## Crystals that contain carbon compared by electron mean free path at 300 K and mean nearest-neighbour distance

Values: electron mean free path at 300 K and mean nearest-neighbour distance of 9 crystals that contain carbon, obtained from r2SCAN calculations run in the unnamed code.

```
crystal,electron mean free path at 300 K (nm),mean nearest-neighbour distance (Å)
Ti4CN3 (I4/mmm),6.45,2.11
Ti3CN2 (Immm),5.65,2.12
Nb2Mo2CN3 (P3m1),6.79,2.18
HfTi2C3 (Immm),18.61,2.19
Hf2TiC3 (I4/mmm),15.96,2.22
Zr4CN3 (Cmmm),6.66,2.30
TaMoAsC (P3m1),4.50,2.33
MgTi4InC2 (P-6m2),10.35,2.35
ZrNb3Al2C2 (P3m1),6.23,2.37
```

HfTi2C3 has the longest electron mean free path at 300 K in the table, 18.61 nm, and TaMoAsC the shortest, 4.50 nm. These data show no clear trend of mean nearest-neighbour distance with electron mean free path at 300 K.